Here are the change in volume per atom, density of states near the Fermi level and distance to the site's neighbours of 15 boron-doped crystals that contain germanium. None of these values is taken from experiment: each comes from my own PBEsol calculation in the unnamed plane-wave code.

```
crystal      crystal structure                                                             defect  change in volume (%)  DOS within 0.4 eV of the Fermi level (states/eV per atom)  mean distance to neighbours (Å)
Si2GeSnC2                 Imm2                                          B-doped, cell of 30 atoms                -1.288                                                      0.195                           1.6007
Si4GeC3                     Pm                                          B-doped, cell of 32 atoms                -2.301                                                      0.091                           1.8206
Si2GeC                     R3m                                          B-doped, cell of 64 atoms                 0.576                                                      0.211                           2.0260
V3GeN                     Cmcm                                          B-doped, cell of 30 atoms                 0.629                                                      0.751                           2.0497
Si3GeC                      Cm                                          B-doped, cell of 30 atoms                 0.590                                                      0.093                           2.0554
SiGe6C                    P3m1                                          B-doped, cell of 32 atoms                -3.655                                                      0.119                           2.0909
Si2Ge7Sn                   R3m                                          B-doped, cell of 30 atoms                -3.551                                                      0.102                           2.1338
SiGe2Pb                  P-4m2                                          B-doped, cell of 32 atoms                -2.653                                                      0.182                           2.1435
Si4Ge3Sn4C5                 Pm                                          B-doped, cell of 32 atoms                 0.494                                                      0.118                           2.1437
Ge                     diamond                                          B-doped, cell of 54 atoms                -1.963                                                      0.080                           2.1492
SiGe2Sn                    R3m                                          B-doped, cell of 32 atoms                -2.740                                                      0.101                           2.1982
HfWGeC                     R3m                                          B-doped, cell of 28 atoms                 0.530                                                      0.408                           2.2212
Si3GeSn4                   R3m  B-doped, +1% biaxial strain in the (0001) plane, cell of 32 atoms                -0.556                                                      0.175                           2.2478
GeSn2C                  Pmn2_1                                          B-doped, cell of 32 atoms                 0.280                                                      0.087                           2.2636
SiGeSn2                   P3m1                                          B-doped, cell of 32 atoms                -2.825                                                      0.135                           2.2795
```

In this table I find no clear relation between the density of states near the Fermi level and the distance to the site's neighbours. Among these crystals, the distance to the site's neighbours of B-doped SiGeSn2 is largest, at 2.2795 Å, while that of B-doped Si2GeSnC2 is smallest, at 1.6007 Å.